For 13 crystals of space group Pmmm, the maximum atomic spin moment, density and mean nearest-neighbour distance listed here were calculated with PBE, using VASP.

```
crystal,max. spin moment of an atom (μB),density (g/cm³),mean nearest-neighbour distance (Å)
Mn6CuPt5,3.830,12.77,2.684
FeNi2Pt3,3.005,15.43,2.649
Mn2Fe4CoNi,2.980,8.07,2.460
SrFeSO,2.926,4.24,2.279
LaNdCo10,2.662,8.46,2.505
MgMn2Al4Ni,2.547,4.44,2.609
CdCoO2,2.503,7.08,2.269
MnCoNiRu,2.431,9.67,2.545
HfVN2,1.782,10.05,2.189
Ti2NbVO8,1.334,4.67,1.981
Ti2NbVSe8,1.204,5.30,2.501
Ti2NbVS8,0.973,3.52,2.371
TiIrRu2O8,0.103,7.32,1.974
```

The maximum atomic spin moment ranges from 0.103 μB for TiIrRu2O8 to 3.830 μB for Mn6CuPt5. In general, a larger mean nearest-neighbour distance goes together with a larger maximum atomic spin moment, though not in every case. Against this tendency, MnCoNiRu has a larger mean nearest-neighbour distance than SrFeSO (2.545 Å against 2.279 Å) but a smaller maximum atomic spin moment (2.431 μB against 2.926 μB). In the series Ti2NbVO8 1.334 μB, Ti2NbVS8 0.973 μB, Ti2NbVSe8 1.204 μB, the maximum atomic spin moment follows no steady direction.

PBE usually gives volumes slightly larger than measured, and so densities slightly too low.